For 7 crystals of space group P-3m1, the formation energy, net spin moment per atom and mean nearest-neighbour distance were obtained from PBE calculations carried out with VASP 6.6.1, and the results are collected in the following table.

| crystal | formation energy (eV/atom) | net moment per atom (μB) | mean nearest-neighbour distance (Å) |
|---|---|---|---|
| Fe2Ni9Pt | -0.0708 | 1.0 | 2.494 |
| NbMnBi2 | 0.3043 | 0.9 | 2.853 |
| VCrAs2 | -0.3021 | 0.9 | 2.520 |
| Zr3HfCr2N6 | -1.0281 | 0.4 | 2.215 |
| ScMn2Sb2 | -0.1391 | 1.2 | 2.695 |
| Gd8SeS3O8 | -3.1329 | 2.8 | 2.434 |
| Na2CrCoO4 | -1.6053 | 0.4 | 2.086 |

- Among the crystals in the table, NbMnBi2 has the highest formation energy, at 0.3043 eV/atom, while Gd8SeS3O8 has the lowest, at -3.1329 eV/atom.
- As a rule, those crystals whose formation energy is higher also have a mean nearest-neighbour distance that is larger.
- An exception is Fe2Ni9Pt compared with VCrAs2. Its formation energy is higher: -0.0708 eV/atom versus -0.3021 eV/atom. Its mean nearest-neighbour distance is smaller: 2.494 Å versus 2.520 Å.

Such calculations leave open whether every crystal listed can be made. Some exist only on paper.